**Volume per atom, formation energy and density of crystals that contain aluminium**

The values below are calculated, not measured. They give the volume per atom, formation energy and density of 7 crystals that contain aluminium, from PBEsol runs in VASP.

```json
[
  {"crystal": "AlSbO4", "structure": "P6_3mc", "volume per atom (Å³)": 23.724, "formation energy (eV/atom)": -1.86, "density (g/cm³)": 2.48},
  {"crystal": "RbAl3C5", "structure": "Amm2", "volume per atom (Å³)": 21.143, "formation energy (eV/atom)": 0.76, "density (g/cm³)": 1.98},
  {"crystal": "Al3Ga2InP6", "structure": "Pm", "volume per atom (Å³)": 21.073, "formation energy (eV/atom)": -0.45, "density (g/cm³)": 3.42},
  {"crystal": "NdAl4Co", "structure": "Pmma", "volume per atom (Å³)": 17.087, "formation energy (eV/atom)": -0.53, "density (g/cm³)": 5.04},
  {"crystal": "Al4CuIr", "structure": "Cmmm", "volume per atom (Å³)": 16.491, "formation energy (eV/atom)": -0.34, "density (g/cm³)": 6.10},
  {"crystal": "Sc2AlNi3", "structure": "P-3m1", "volume per atom (Å³)": 14.034, "formation energy (eV/atom)": -0.57, "density (g/cm³)": 5.78},
  {"crystal": "TiAl3NiPt", "structure": "Amm2", "volume per atom (Å³)": 13.944, "formation energy (eV/atom)": -0.66, "density (g/cm³)": 7.59}
]
```

Of all crystals here, AlSbO4 has the largest volume per atom. Its value is 23.724 Å³. The smallest volume per atom belongs to TiAl3NiPt, with 13.944 Å³. Crystals with a larger volume per atom mostly have a lower density. There are exceptions.

Compare AlSbO4 and RbAl3C5: volume per atom 23.724 Å³ and 21.143 Å³, density 2.48 g/cm³ and 1.98 g/cm³. Here the crystal with the larger volume per atom has the higher density, against the trend. Compared with RbAl3C5, the crystal AlSbO4 gives each atom more room. It is still denser. The whole reason lies in the mean atomic mass, which is 35.5 u for AlSbO4 and only 25.2 u for RbAl3C5. Density is that mass divided by the volume per atom.